Computed elastic constant C33, elastic constant C13, elastic constant C44 and mean nearest-neighbour distance of selected crystals of two elements

We calculated the elastic constant C33, elastic constant C13, elastic constant C44 and mean nearest-neighbour distance of 8 crystals of two elements with PET-MAD-S 1.6+D3(BJ), using UPET 0.3.1. The table shows the results.

\begin{tabular}{lrrrr}
\hline
crystal & C33 (GPa) & C13 (GPa) & C44 (GPa) & mean nearest-neighbour distance (Å) \\
\hline
BP (R-3m) & 414 & 40 & 136 & 1.8625 \\
B6Sb (R-3m) & 357 & 51 & 133 & 1.8018 \\
ZrO2 (P4\_2/nmc) & 302 & 56 & 33 & 2.0697 \\
InP (R-3m) & 143 & 32 & 25 & 2.3774 \\
AuBr (P4\_2/ncm) & 28 & 15 & 10 & 2.4787 \\
AuI (P4\_2/ncm) & 30 & 12 & 9 & 2.6456 \\
AuCl (P4\_2/ncm) & 16 & 12 & 4 & 2.3330 \\
WSe2 (P6\_3/mmc) & 32 & 4 & 4 & 2.5287 \\
\hline
\end{tabular}

Crystals with a higher elastic constant C13 mostly have a smaller mean nearest-neighbour distance. AuBr and AuCl break the pattern. The elastic constant C13 is 15 GPa for AuBr and 12 GPa for AuCl, yet the mean nearest-neighbour distance of AuBr, 2.4787 Å, is larger than the 2.3330 Å of AuCl. The mean nearest-neighbour distance increases at every step in the series AuCl 2.3330 Å, AuBr 2.4787 Å, AuI 2.6456 Å, where one element is replaced by the next one down its group.